The volume per atom and density given below for 10 crystals of space group Cm were obtained from optB88-vdW calculations performed with CP2K. The mean atomic mass requires no calculation, being determined by the composition of each crystal.

```
crystal	volume per atom (Å³)	mean atomic mass (u)	density (g/cm³)
TiW3Si5	14.618	82	9.338
HfW3Si5	15.249	97	10.532
ZrW3Si5	15.370	87	9.401
Si3Ge7	22.893	59	4.299
GeSn2C	23.052	81	5.800
Si4Ge5Sn	23.630	59	4.176
Al5In2As6P	24.704	60	4.057
SiGeSn	26.798	73	4.532
Si3Sn5	30.334	85	4.638
In4SbAs3	31.680	101	5.280
```

The values of density span the interval between 4.057 g/cm³, for Al5In2As6P, and 10.532 g/cm³, for HfW3Si5. As a rule, though not in every case, the density is higher for crystals whose mean atomic mass is higher. The trend does not hold for Si3Sn5 and GeSn2C. The mean atomic mass is higher for Si3Sn5 (85 u) than for GeSn2C (81 u), but the density of Si3Sn5, 4.638 g/cm³, is lower than the 5.800 g/cm³ of GeSn2C. Because density equals the mean atomic mass divided by the volume per atom, the larger volume per atom of Si3Sn5 (30.334 Å³, compared with 23.052 Å³ for GeSn2C) makes it the less dense of the two, even though its atoms are heavier. A mean density of 9.757 g/cm³ is found for the 3 crystals that contain tungsten, and a mean of 4.683 g/cm³ for all others. The density rises steadily on going down the group in the series TiW3Si5 9.338 g/cm³, ZrW3Si5 9.401 g/cm³, HfW3Si5 10.532 g/cm³.